Ionisation energy and band gap for films with (100) faces

For 8 films with (100) faces, the ionisation energy and band gap were calculated in CP2K with rev-vdW-DF2. The results are tabulated here. Geometries come from an earlier relaxation with r2SCAN.

```
crystal          crystal structure    film  ionisation energy (eV)  band gap (eV)
BaMgSi(100)                 P4/nmm   4.6 Å                     2.3            0.3
AlInTl2Se4(100)              I-42m   8.0 Å                     6.0            1.0
Sn4PbTe4Se(100)             I4/mmm   4.4 Å                     4.7            1.0
ZrSe2(100)                  Pca2_1   6.7 Å                     4.5            0.8
Al4GaSb5(100)                 Imm2   8.7 Å                     4.9            0.8
In3As2P(100)                 I-4m2   4.3 Å                     5.1            1.4
SrAgSF(100)                 P4/nmm   8.1 Å                     4.1            0.8
Ag2HgSiTe4(100)              I-42m  12.6 Å                     5.4            0.9
```

The largest band gap belongs to In3As2P(100), at 1.4 eV. The smallest band gap belongs to BaMgSi(100), at 0.3 eV. Where the ionisation energy is higher, the band gap is usually larger too. Compare AlInTl2Se4(100) and In3As2P(100): ionisation energy 6.0 eV against 5.1 eV, band gap 1.0 eV against 1.4 eV. Despite the higher ionisation energy, AlInTl2Se4(100) has the smaller band gap.